**Crystals of space group R-3m: maximum zone-centre phonon frequency without LO shift, formation energy, volume per atom and band gap**

This table covers 7 crystals of space group R-3m. For each crystal it gives maximum zone-centre phonon frequency without LO shift, formation energy, volume per atom and band gap. The values come from PW91 calculations run in SIESTA 5.4.2.

| crystal | max. phonon at Γ, no LO shift (cm⁻¹) | formation energy (eV/atom) | volume per atom (Å³) | band gap (eV) |
|---|---|---|---|---|
| Li5Zr2 | 414.3 | 0.360 | 19.765 | 0.00 |
| In2AsP | 193.3 | -0.038 | 23.049 | 0.00 |
| HfAlC2 | 654.4 | -0.201 | 11.430 | 0.00 |
| LiBiTe2 | 211.0 | -0.557 | 29.958 | 1.08 |
| YGaN2 | 571.8 | -0.993 | 12.330 | 1.57 |
| ScInN2 | 564.0 | -1.013 | 12.376 | 1.83 |
| YAlN2 | 611.8 | -1.506 | 11.656 | 0.73 |

- Sorting by maximum zone-centre phonon frequency without LO shift gives a rough picture of the volume per atom. Crystals with a higher maximum zone-centre phonon frequency without LO shift mostly have a smaller volume per atom.
- LiBiTe2 and In2AsP are an example of an exception. Although the maximum zone-centre phonon frequency without LO shift of LiBiTe2 is higher, at 211.0 cm⁻¹ against 193.3 cm⁻¹, its volume per atom is larger, at 29.958 Å³ against 23.049 Å³.
- Of all crystals in the table, HfAlC2 has the highest maximum zone-centre phonon frequency without LO shift, with 654.4 cm⁻¹. In2AsP has the lowest, with 193.3 cm⁻¹.

The band gaps here were calculated with PW91. Such band gaps are usually smaller than measured ones. Volumes from PW91 are usually slightly larger than measured. As a result, the densities are slightly too low.